The mean nearest-neighbour distance, formation energy and minimum direct gap of 9 crystals that contain magnesium were computed in VASP at the HSE06 level and are listed here.

```
crystal      structure  mean nearest-neighbour distance (Å)  formation energy (eV/atom)  minimum direct gap (eV)
Mg2SiGeO6         C2/m                                1.866                     -2.4113                     5.74
MgAg2SnTe3S         Cc                                2.604                     -0.4664                     0.86
MgS               P3m1                                2.448                     -1.5484                     4.54
MgGaInTe4          I-4                                2.690                     -0.6148                     2.11
Mg2Zn3Se4S         R3m                                2.452                     -1.1025                     2.74
MgSiO3            Cmcm                                1.840                     -2.7276                     7.10
MgZn2O3          P-3m1                                2.121                     -1.9033                     3.66
Mg4ZnCdO6        P-3m1                                2.131                     -2.2804                     3.90
MgHgSn2As4         I-4                                2.622                     -0.2425                     0.43
```

MgGaInTe4 has the largest mean nearest-neighbour distance, 2.690 Å, while MgSiO3 has the smallest, 1.840 Å. Where the formation energy is higher, the mean nearest-neighbour distance is usually larger too. The tendency fails for MgAg2SnTe3S and MgGaInTe4. Although MgAg2SnTe3S has the higher formation energy, -0.4664 eV/atom against -0.6148 eV/atom, its mean nearest-neighbour distance of 2.604 Å is smaller than the 2.690 Å of MgGaInTe4.